We start from 17 crystals that contain strontium. For each of them the table gives the maximum zone-centre phonon frequency without LO shift and volume per atom, calculated at the PBE+D3(BJ) level with VASP 6.6.1.

\begin{tabular}{lrrr}
\hline
crystal & structure & max. phonon at Γ, no LO shift (cm⁻¹) & volume per atom (Å³) \\
\hline
SrHCl & P4/nmm & 961.2 & 19.2 \\
SrHBr & P4/nmm & 917.1 & 21.2 \\
SrHI & P4/nmm & 883.3 & 25.2 \\
SrZrI2O2 & P4mm & 489.6 & 23.1 \\
SrO & P4/nmm & 375.5 & 16.8 \\
SrBiS2F & P4/nmm & 371.4 & 22.6 \\
SrSnO2 & P4mm & 361.7 & 16.8 \\
SrHgPBr & Pmm2 & 328.0 & 29.3 \\
SrPbPI & Pmm2 & 272.4 & 43.2 \\
SrLi & CsCl type & 240.8 & 36.0 \\
SrAgAs & P6\_3/mmc & 183.0 & 24.2 \\
SrPbAsBr & Pmm2 & 180.0 & 42.3 \\
SrPbAsI & Pmm2 & 177.9 & 45.3 \\
SrMg & CsCl type & 176.1 & 34.9 \\
Sr2I3Br & P3m1 & 156.0 & 42.4 \\
SrCd & CsCl type & 107.7 & 32.0 \\
SrHg & CsCl type & 91.8 & 30.7 \\
\hline
\end{tabular}

Crystals with a larger volume per atom mostly have a lower maximum zone-centre phonon frequency without LO shift, although this is a tendency rather than a strict rule. A counterexample is found in SrPbPI and SrHg: 43.2 Å³ against 30.7 Å³ in volume per atom, so SrPbPI has the larger volume per atom, but 272.4 cm⁻¹ against 91.8 cm⁻¹ in maximum zone-centre phonon frequency without LO shift, so its maximum zone-centre phonon frequency without LO shift is higher. A clean trend appears in SrHCl 19.2 Å³, SrHBr 21.2 Å³, SrHI 25.2 Å³: with each step down the group, the volume per atom rises. Averaged over the 3 crystals that contain lead, the volume per atom is 43.6 Å³. For the remaining crystals the average is 26.7 Å³.